The table below lists 6 crystals of space group Cm that contain chlorine with their lattice parameter b and lattice parameter c, all calculated with PBE+D3(BJ) in Quantum ESPRESSO.

<table>
<tr><th>crystal</th><th>b (Å)</th><th>c (Å)</th></tr>
<tr><td>LiAlBr2Cl2</td><td>3.5995</td><td>6.316</td></tr>
<tr><td>AlCuBr2Cl2</td><td>3.5775</td><td>6.550</td></tr>
<tr><td>ZnCdBr2Cl2</td><td>3.7877</td><td>6.575</td></tr>
<tr><td>AlAgBr2Cl2</td><td>3.6308</td><td>6.910</td></tr>
<tr><td>AlAuBr2Cl2</td><td>3.6261</td><td>7.222</td></tr>
<tr><td>Ga4N3Cl3</td><td>3.2842</td><td>8.388</td></tr>
</table>

Comparing the lattice parameter c with the lattice parameter b across the table shows no clear pattern. Going down the group in the series AlCuBr2Cl2 3.5775 Å, AlAgBr2Cl2 3.6308 Å, AlAuBr2Cl2 3.6261 Å, the lattice parameter b does not change in one direction throughout. Of all the crystals listed, ZnCdBr2Cl2 has the largest lattice parameter b at 3.7877 Å, while Ga4N3Cl3 has the smallest at 3.2842 Å. Not every crystal here is known to be makeable. Calculations like these cannot show that, and some exist only on paper.